Calculations with r2SCAN0, performed in the unnamed plane-wave code, provide the minimum direct gaps of the 7 crystals that contain phosphorus gathered in the following table. The geometries were taken from an earlier relaxation with r2SCAN. The mean atomic mass is not a result of the calculations but follows directly from the chemical formula.

```
crystal    structure  mean atomic mass (u)  minimum direct gap (eV)
In5SbAsP3        R3m                    86                    0.697
Ga5SbAsP3        R3m                    64                    1.409
Ga5AsP3N        Imm2                    53                    2.142
AlInBP3           Cm                    41                    2.261
Al5SbAsP3        R3m                    42                    2.348
B5SbAsP3         R3m                    34                    3.083
AlGa3P4         P3m1                    45                    3.258
```

- In terms of minimum direct gap, the table spans from In5SbAsP3, at 0.697 eV, up to AlGa3P4, at 3.258 eV.
- Crystals with a larger minimum direct gap tend to have a lower mean atomic mass.
- Among the departures from this tendency is AlGa3P4. Its minimum direct gap of 3.258 eV exceeds the 2.261 eV of AlInBP3, whereas its mean atomic mass (45 u) is higher than the 41 u found for AlInBP3.
- A consistent decline in minimum direct gap appears down the group in the series B5SbAsP3 3.083 eV, Al5SbAsP3 2.348 eV, Ga5SbAsP3 1.409 eV, In5SbAsP3 0.697 eV.
- The mean minimum direct gap is 2.622 eV among the 3 crystals that contain aluminium and 1.833 eV among the remaining ones.